# Minimum direct gap and density, computed for crystals that contain nitrogen

Listed here are 16 crystals that contain nitrogen with their minimum direct gap and density. The values come from calculations with PBEsol, run in Quantum ESPRESSO. The mean atomic mass is not a calculated result. It follows from the chemical formula.

| crystal | minimum direct gap (eV) | density (g/cm³) | mean atomic mass (u) |
|---|---|---|---|
| TaRuCN (R3m) | 0.462 | 12.1 | 77 |
| MgWN2 (P6_3/mmc) | 1.717 | 10.2 | 59 |
| YAlInN3 (I4mm) | 1.009 | 6.3 | 45 |
| Y6ScGaN8 (P2/m) | 0.239 | 5.9 | 48 |
| Y2ScGaN4 (R-3m) | 1.349 | 5.9 | 44 |
| Sc2Al2InN5 (C2/m) | 1.945 | 5.3 | 33 |
| Sc5GaN6 (P2/m) | 0.220 | 4.8 | 32 |
| YSc2AlN4 (I4/mmm) | 0.290 | 4.8 | 33 |
| YSc2AlN4 (I-4m2) | 0.319 | 4.7 | 33 |
| AlGaB2N4 (R3m) | 3.568 | 4.3 | 22 |
| ScAlN2 (Pmc2_1) | 2.240 | 3.6 | 25 |
| Mg3VN3 (Cmcm) | 0.515 | 3.3 | 24 |
| Al3AsPN (Imm2) | 0.406 | 3.3 | 33 |
| ZnN2O6 (Pa-3) | 3.460 | 3.0 | 21 |
| Ca2NCl (R-3m) | 2.245 | 2.9 | 32 |
| Ca2BeN2 (I4/mmm) | 1.073 | 2.7 | 23 |

In most cases, a crystal whose mean atomic mass is higher also has a higher density. Compared with AlGaB2N4, Ca2NCl has a higher mean atomic mass, 32 u against 22 u. Even so, its density of 2.9 g/cm³ is lower than that of AlGaB2N4, 4.3 g/cm³.

With more room per atom (18.45 Å³ compared with 8.36 Å³ for AlGaB2N4), Ca2NCl is less dense even though its atoms are heavier. Density is the mean atomic mass divided by the volume per atom, and here the volume wins. Of the crystals listed, TaRuCN has the highest density, 12.1 g/cm³, and Ca2BeN2 the lowest, 2.7 g/cm³.